Crystals of four elements: minimum optical phonon frequency, shear modulus, elastic constant C13 and density

The table below covers 17 crystals of four elements. The minimum optical phonon frequency, shear modulus, elastic constant C13 and density in it were calculated with PET-MAD-S 1.6, using UPET.

```
crystal      structure  min. optical phonon at Γ (cm⁻¹)  shear modulus (GPa)  C13 (GPa)  density (g/cm³)
BaSrLi2H6       P4/mmm                               88                   44      11.13              3.4
Mg2SnPCl3       P4/mmm                               50                   27      22.03              3.2
BaSrBrN            R3m                               69                   24      25.75              4.9
InB2Sb2As        I-4m2                               37                   15      27.31              5.7
Zn5CdTe5S         P3m1                               24                   22      27.95              5.5
Zn6TeSe3S2        P3m1                               33                   29      35.23              5.0
AlB5As2P4         P3m1                               81                  103      41.05              3.6
Re3MoTe4S4         R3m                               95                   33      41.49              8.3
Al5As2P2N          R3m                               63                   36      43.49              3.1
Ga2SbAsN2         P3m1                               67                   25      46.91              5.8
LuZnAgP2          P3m1                               74                   20      54.28              7.3
Ti4InSbC2        P-6m2                               69                   85      62.91              6.3
AlB3As2P2          R3m                               80                   84      63.55              3.9
Ti3Ta3Al2C4      P-3m1                               57                  125      92.06              8.4
TiAlIrRu          P4mm                              129                  113      99.66             10.9
Nb6AlSiC4        P-6m2                               75                  112     164.78              6.9
Ta2Nb2WC5         R-3m                               64                  136     191.48             11.9
```

A crystal with a higher elastic constant C13 here usually also has a higher shear modulus, though it isn't a strict rule. If you compare LuZnAgP2 with BaSrLi2H6, it goes against the trend. LuZnAgP2 has the higher elastic constant C13 (54.28 GPa against 11.13 GPa), and still its shear modulus (20 GPa) is lower than that of BaSrLi2H6 (44 GPa). Among these crystals, Ta2Nb2WC5 has the highest shear modulus, 136 GPa, while InB2Sb2As has the lowest, 15 GPa. If you look at AlB5As2P4 and Re3MoTe4S4, the elastic constant C13 is close, 41.05 GPa versus 41.49 GPa, but the shear modulus is 103 GPa versus 33 GPa, which is a clear difference. The 4 crystals that contain carbon have a mean shear modulus of 114 GPa, and the rest have one of 44 GPa.